All the values in the table below come from calculations, not measurements: PBEsol in Quantum ESPRESSO 7.5 was used to work out the lattice parameter c and minimum optical phonon frequency of 9 crystals of space group P4/nmm that contain nitrogen.

| crystal | c (Å) | min. optical phonon at Γ (cm⁻¹) |
|---|---|---|
| SrZnNF | 8.3420 | 46 |
| GaAlN2 | 8.2995 | 157 |
| ScAlN2 | 8.4184 | 169 |
| YScN2 | 9.3086 | 135 |
| SrTiN2 | 7.6454 | 112 |
| ScInN2 | 9.1265 | 115 |
| TaWN | 7.7967 | 111 |
| TaMoN | 7.7410 | 112 |
| TiVN | 7.1222 | 189 |

Of the crystals in the table, TiVN has the highest minimum optical phonon frequency, at 189 cm⁻¹, and SrZnNF has the lowest, at 46 cm⁻¹. Sorting the table by minimum optical phonon frequency does not put the lattice parameter c into any recognisable order.